Here you find calculated formation energy and Young's modulus for 15 crystals of four elements. The method is SevenNet-0, and the program is SevenNet 0.13.0.

| crystal | formation energy (eV/atom) | Young's modulus (GPa) |
|---|---|---|
| CdHgTeS (R3m) | -0.3418 | 25.4 |
| Rb2Al2Bi2O7 (P-3m1) | -2.0627 | 35.9 |
| CsRbBi2F8 (P2/m) | -2.5549 | 47.0 |
| Li2VCoS4 (C2/m) | -0.8918 | 59.3 |
| NiPtSiGe (Pmn2_1) | -0.5105 | 75.4 |
| BaSrIn2O5 (Cc) | -2.1228 | 106.9 |
| CaMg7O2F12 (Pm) | -3.3263 | 107.7 |
| TiNbInC (P6_3mc) | -0.6228 | 127.9 |
| Hf3VSi4Ge4 (C222) | -0.4306 | 133.8 |
| Fe2CoNi3Pd2 (C2/m) | 0.0360 | 134.7 |
| Ba2TaSbO6 (P4/mmm) | -2.5074 | 141.4 |
| RbLiTa2O6 (Pmm2) | -2.6416 | 191.4 |
| SrSn2PbO6 (P4/mmm) | -1.8080 | 200.2 |
| ZrHfTiN3 (P3m1) | -1.7503 | 282.8 |
| Nb2WCN2 (P3m1) | -0.4514 | 313.0 |

The Young's modulus is highest for Nb2WCN2 (313.0 GPa) and lowest for CdHgTeS (25.4 GPa). Formation energy and Young's modulus seem unrelated in this set of crystals. Neither follows the other in a clear way.